### Computed mean nearest-neighbour distances for a set of crystals of space group I-4m2 that contain arsenic

I calculated the mean nearest-neighbour distances of 14 crystals of space group I-4m2 that contain arsenic with PBEsol, using VASP, and the values are collected below. Only the mean atomic mass is not a calculated quantity here, since it follows from the formula.

\begin{tabular}{lrr}
\hline
crystal & mean nearest-neighbour distance (Å) & mean atomic mass (u) \\
\hline
Al2BSb2As & 2.41 & 64 \\
RbZn2AsSe & 2.57 & 74 \\
B3Sb2As & 2.18 & 58 \\
Ti4AsC & 2.16 & 46 \\
In2BAsP2 & 2.33 & 63 \\
In5As4P & 2.61 & 90 \\
In3Sb2As & 2.74 & 110 \\
SrMnCuAs2 & 2.61 & 71 \\
CaCoAgAs2 & 2.62 & 71 \\
AlGa2As2N & 2.25 & 55 \\
Al3Ga2As5 & 2.46 & 60 \\
LaGdAs2O8 & 1.82 & 48 \\
In2BAs3 & 2.40 & 78 \\
GeBiAsTe4 & 2.93 & 124 \\
\hline
\end{tabular}

Broadly, the mean atomic mass rises with the mean nearest-neighbour distance across the table, though not in every case. An exception to this tendency: SrMnCuAs2 has a mean nearest-neighbour distance of 2.61 Å, above the 2.40 Å of In2BAs3, but its mean atomic mass (71 u) is lower than that of In2BAs3 (78 u). GeBiAsTe4 has the largest mean nearest-neighbour distance in the table (2.93 Å), and LaGdAs2O8 has the smallest mean nearest-neighbour distance (1.82 Å).